Sulfur-doped crystals that contain tellurium compared by distance to the site's neighbours, change in volume per atom, substitution energy and density of states near the Fermi level

The following table gives calculated values of distance to the site's neighbours, change in volume per atom, substitution energy and density of states near the Fermi level for 9 sulfur-doped crystals that contain tellurium. All values were obtained with PBEsol in the unnamed code.

```
crystal,crystal structure,defect,mean distance to neighbours (Å),change in volume (%),substitution energy (eV),DOS within 0.4 eV of the Fermi level (states/eV per atom)
Hf5Te4,I4/m,"S-doped, cell of 27 atoms",2.6743,-1.496,-0.95,0.546
ZrTe,WC type,"S-doped, cell of 36 atoms",2.7515,-1.345,-0.89,0.255
ThBaTe4,C2/m,"S-doped, cell of 36 atoms",2.5187,-1.038,-0.24,0.196
Ag3BiTe4,C2/m,"S-doped, cell of 24 atoms",2.7877,-2.799,-0.01,0.431
Ag4TeSe5,I4/m,"S-doped, cell of 30 atoms",2.6951,-0.589,0.08,0.441
Ir3Te4Se4,P-1,"S-doped, cell of 33 atoms",2.4533,-0.473,0.12,0.347
PtTeSe,Cm,"S-doped, cell of 27 atoms",2.4438,-0.181,0.15,0.360
Pt3Te4,R-3m,"S-doped, cell of 28 atoms",2.4756,-1.148,0.30,0.334
PdTe2,CdI2 type,"S-doped, cell of 54 atoms",2.4829,-0.745,0.35,0.472
```

The distance to the site's neighbours is largest for S-doped Ag3BiTe4, at 2.7877 Å, and smallest for S-doped PtTeSe, at 2.4438 Å. A larger distance to the site's neighbours is, for the most part, accompanied by a smaller change in volume per atom. S-doped Ag4TeSe5 departs from this trend. Its distance to the site's neighbours is larger than that of S-doped Pt3Te4 (2.6951 Å against 2.4756 Å), yet its change in volume per atom is larger (-0.589 % against -1.148 %).

Defect energies are reported for neutral defects, with atoms exchanged against the pure elements.